## Surface energy, ionisation energy, band gap and mean nearest-neighbour distance in films that contain cadmium, calculated values

The surface energy, ionisation energy, band gap and mean nearest-neighbour distance shown for these 9 films that contain cadmium come from LDA calculations run in VASP 6.6.1.

```
crystal	crystal structure	film	surface energy (J/m²)	ionisation energy (eV)	band gap (eV)	mean nearest-neighbour distance (Å)
Cd2TeS(11-20)	P3m1	6.5 Å	0.3	5.824	1.7	2.53
CdHgTeSe(11-20)	P3m1	4.4 Å	0.2	5.656	1.7	2.59
CdTe(10-10)	wurtzite	3.9 Å	0.3	5.474	1.7	2.72
HgCdTe2(11-20)	P3m1	6.8 Å	0.3	5.458	1.4	2.74
Cd2SeS(110)	P4/mmm	5.5 Å	0.4	5.434	0.6	2.64
ZnCd2Hg3Te6(010)	Cm	6.7 Å	0.3	5.409	1.4	2.69
CdPbTeSe(11-20)	R3m	4.2 Å	0.3	5.179	1.3	2.68
ZnCdSb3I(010)	Cc	10.0 Å	0.6	4.899	0.3	2.70
CdSb(010)	Pbca	12.2 Å	0.5	4.591	0.4	2.76
```

- The highest ionisation energy is found for Cd2TeS(11-20) and the lowest for CdSb(010), with 5.824 eV and 4.591 eV.
- In most cases, a crystal with a higher ionisation energy also has a larger band gap.
- Compared with ZnCd2Hg3Te6(010), Cd2SeS(110) has the higher ionisation energy (5.434 eV against 5.409 eV) and still the smaller band gap (0.6 eV against 1.4 eV).
- For CdTe(10-10) and Cd2SeS(110), the ionisation energy is close, at 5.474 eV and 5.434 eV. The band gap, at 1.7 eV and 0.6 eV, is not.
- Crystals that contain tellurium, 6 in number, average 5.500 eV in ionisation energy. The remaining ones average 4.975 eV.